Calculated net spin moment per atom outside the frozen 4f shells, volume per atom and formation energy of crystals of space group Im-3

The table lists 13 crystals of space group Im-3 with their net spin moment per atom outside the frozen 4f shells, volume per atom and formation energy, calculated with PBE in VASP 6.6.1. The mean atomic mass requires no calculation beyond the formula.

```json
[
  {"crystal": "Nd12Mn6Ga", "net moment per atom, without frozen 4f (μB)": 0.47, "volume per atom (Å³)": 26.49, "mean atomic mass (u)": 112.12, "formation energy (eV/atom)": 0.14},
  {"crystal": "LiHo12Mn6", "net moment per atom, without frozen 4f (μB)": 0.41, "volume per atom (Å³)": 24.01, "mean atomic mass (u)": 121.88, "formation energy (eV/atom)": 0.12},
  {"crystal": "ErFe4Sn12", "net moment per atom, without frozen 4f (μB)": 0.33, "volume per atom (Å³)": 23.81, "mean atomic mass (u)": 106.77, "formation energy (eV/atom)": 0.08},
  {"crystal": "NdMn4Bi12", "net moment per atom, without frozen 4f (μB)": 0.73, "volume per atom (Å³)": 29.24, "mean atomic mass (u)": 168.93, "formation energy (eV/atom)": 0.07},
  {"crystal": "TbMn4Sb12", "net moment per atom, without frozen 4f (μB)": 0.31, "volume per atom (Å³)": 23.75, "mean atomic mass (u)": 108.22, "formation energy (eV/atom)": -0.09},
  {"crystal": "PrNi4Bi12", "net moment per atom, without frozen 4f (μB)": 0.00, "volume per atom (Å³)": 27.16, "mean atomic mass (u)": 169.61, "formation energy (eV/atom)": -0.11},
  {"crystal": "HoNi4Ge12", "net moment per atom, without frozen 4f (μB)": 0.00, "volume per atom (Å³)": 17.34, "mean atomic mass (u)": 74.78, "formation energy (eV/atom)": -0.18},
  {"crystal": "NdFe4Sb12", "net moment per atom, without frozen 4f (μB)": 0.06, "volume per atom (Å³)": 22.76, "mean atomic mass (u)": 107.57, "formation energy (eV/atom)": -0.19},
  {"crystal": "Pr12Ni6Pb", "net moment per atom, without frozen 4f (μB)": 0.00, "volume per atom (Å³)": 27.56, "mean atomic mass (u)": 118.44, "formation energy (eV/atom)": -0.27},
  {"crystal": "PrFe4As12", "net moment per atom, without frozen 4f (μB)": 0.04, "volume per atom (Å³)": 17.18, "mean atomic mass (u)": 74.31, "formation energy (eV/atom)": -0.38},
  {"crystal": "PrCo4P12", "net moment per atom, without frozen 4f (μB)": 0.00, "volume per atom (Å³)": 14.08, "mean atomic mass (u)": 44.02, "formation energy (eV/atom)": -0.56},
  {"crystal": "NdCo4P12", "net moment per atom, without frozen 4f (μB)": 0.00, "volume per atom (Å³)": 14.04, "mean atomic mass (u)": 44.22, "formation energy (eV/atom)": -0.56},
  {"crystal": "DyFe4P12", "net moment per atom, without frozen 4f (μB)": 0.00, "volume per atom (Å³)": 13.84, "mean atomic mass (u)": 44.56, "formation energy (eV/atom)": -0.61}
]
```

Averaged over the 4 crystals that contain manganese, the net spin moment per atom outside the frozen 4f shells is 0.48 μB. Over the remaining crystals it is 0.05 μB. Crystals with a higher formation energy mostly have a larger net spin moment per atom outside the frozen 4f shells as well. Against the tendency, the net spin moment per atom outside the frozen 4f shells of PrNi4Bi12 is smaller than that of PrFe4As12 (0.00 μB against 0.04 μB), although PrNi4Bi12 has the higher formation energy (-0.11 eV/atom against -0.38 eV/atom).

With PBE, volumes are usually slightly overestimated, and the densities are correspondingly slightly too low.